Calculations with MACE-MPA-0 in MACE 0.3.16 supply the lattice parameter a and density of 7 crystals with the rutile structure that contain sulfur, which the following table sets side by side. Unlike the other columns, the mean atomic mass needs no calculation beyond the formula itself.

| crystal | a (Å) | mean atomic mass (u) | density (g/cm³) |
|---|---|---|---|
| SnS2 | 6.172 | 61 | 4.184 |
| GeS2 | 6.018 | 46 | 3.619 |
| TiS2 | 5.870 | 37 | 3.160 |
| VS2 | 5.650 | 38 | 3.710 |
| RuS2 | 5.343 | 55 | 5.228 |
| OsS2 | 5.326 | 85 | 8.144 |
| IrS2 | 5.321 | 85 | 8.017 |

The lattice parameter a ranges from 5.321 Å for IrS2 up to 6.172 Å for SnS2. Where the lattice parameter a is larger, the density tends to be lower. Compare SnS2 with TiS2. The lattice parameter a is larger for SnS2, 6.172 Å against 5.870 Å, and still the density of SnS2 is higher: 4.184 g/cm³ against 3.160 g/cm³. Similar lattice parameters a do not guarantee similar densities. RuS2 has 5.343 Å and 5.228 g/cm³, while OsS2 has 5.326 Å and 8.144 g/cm³.